## Calculated band gaps for crystals of space group P3m1

Below are calculated values of the band gaps for 11 crystals of space group P3m1. The method throughout was mBJ, run in VASP. Before these calculations, all structures were relaxed with r2SCAN. No calculation was needed for the mean atomic mass, which is fixed by the formula.

```
crystal     mean atomic mass (u)  band gap (eV)
HgCdTe2                   142.05          0.610
Cd3Hg3SeS5                 98.19          1.147
MgCdHgSe3                  95.70          1.253
ZnHgSeS                    94.25          1.432
Mg4TeSe3                   57.72          2.886
MgZn4O5                    36.58          2.760
Sc2InBN4                   33.95          1.701
Al2InBN4                   29.45          1.907
Si5SnC6                    27.60          1.652
SiC                        20.05          2.923
Al5BN6                     19.15          5.182
```

Of the crystals listed, Al5BN6 has the largest band gap, at 5.182 eV, whilst HgCdTe2 has the smallest, at 0.610 eV. There is a general tendency in the table for a higher mean atomic mass to go with a smaller band gap, although it does not hold for every pair. It does not hold for Mg4TeSe3 against Si5SnC6: mean atomic mass 57.72 u against 27.60 u, but band gap 2.886 eV against 1.652 eV, so the band gap of Mg4TeSe3 is larger.